# Crystals that contain selenium and their calculated minimum direct gaps

Gathered in the table are 11 crystals that contain selenium, together with their minimum direct gaps as calculated with SIESTA using vdW-DF-cx. Before these calculations, all structures were relaxed using PBEsol. Only the mean atomic mass is independent of the calculations, being determined by the formula alone.

| crystal | structure | mean atomic mass (u) | minimum direct gap (eV) |
|---|---|---|---|
| Pb3Te2Se | P3m1 | 159 | 0.93 |
| Cd3Te2Se | P3m1 | 112 | 0.42 |
| In2Se3 | P6_1 | 93 | 1.07 |
| CsGaSe3 | P2_1/c | 88 | 1.81 |
| Zn4CdSe5 | I-4m2 | 77 | 1.25 |
| Ga2Se3 | P6_122 | 75 | 1.19 |
| Al3GaSe6 | R-3 | 62 | 0.31 |
| MgZnSe2 | P6_3mc | 62 | 1.87 |
| Al2Se3 | P6_1 | 58 | 2.67 |
| Al2Se3 | Cc | 58 | 1.99 |
| Mg8Se3S5 | P3m1 | 37 | 2.85 |

The largest minimum direct gap in the set belongs to Mg8Se3S5 (2.85 eV), and the smallest to Al3GaSe6 (0.31 eV). Taken together, the entries show the mean atomic mass falling as the minimum direct gap grows in most cases, so that a larger minimum direct gap mostly goes with a lower mean atomic mass. A counterexample is provided by CsGaSe3, whose minimum direct gap is larger than that of Al3GaSe6 (1.81 eV against 0.31 eV) while its mean atomic mass is higher (88 u against 62 u).